**Calculated band gap and formation energy of crystals of space group R-3m that contain nitrogen**

With PBE in ABINIT, the band gap and formation energy were calculated for 18 crystals of space group R-3m that contain nitrogen, and the table collects the results.

```
crystal   band gap (eV)  formation energy (eV/atom)
Nb5CN4             0.00                      -0.923
Hf5CN4             0.00                      -1.587
Hf3N2              0.00                      -1.442
Nb3N2              0.00                      -0.868
ZrNb3N4            0.00                      -1.174
Cr3GeN             0.00                      -0.214
TiCr3N             0.00                      -0.257
Zr3N2              0.00                      -1.430
YInN2              1.44                      -0.718
Sr2NF              1.47                      -1.885
ZrSi5N8            1.58                      -0.802
Sr2HN              1.80                      -0.629
Sr2BrN             1.82                      -1.345
Sr2NCl             1.95                      -1.462
SiGe5N8            2.13                      -0.117
Si3Ge3N8           2.57                      -0.478
MgCN2              3.78                      -0.650
MgSiN2             4.22                      -0.901
```

The formation energy does not follow the band gap in any clear way here. Nearly equal in band gap (1.80 eV and 1.82 eV), Sr2HN and Sr2BrN differ clearly in formation energy (-0.629 eV/atom and -1.345 eV/atom).